Worked example: minimum optical phonon frequency, elastic constant C11 and lattice parameter a of crystals with the Heusler structure

In the table that follows, each of 9 crystals with the Heusler structure is listed with its minimum optical phonon frequency, elastic constant C11 and lattice parameter a, as calculated in LAMMPS with EAM.

| crystal | min. optical phonon at Γ (cm⁻¹) | C11 (GPa) | a (Å) |
|---|---|---|---|
| TiCu2Ag | 160 | 112.3 | 6.2020 |
| TiTaMo2 | 151 | 296.0 | 6.4150 |
| FePd2Pt | 150 | 174.2 | 6.0286 |
| Al2NiPt | 128 | 82.6 | 6.0383 |
| ZrAlCu2 | 157 | 86.9 | 6.2466 |
| AlNi2W | 183 | 183.0 | 6.0311 |
| TiTaCu2 | 171 | 148.1 | 6.1379 |
| TaWMo2 | 160 | 396.6 | 6.3848 |
| TaFe2W | 156 | 293.5 | 6.0270 |

If we compare the elastic constant C11 with the lattice parameter a, no clear pattern emerges from these crystals.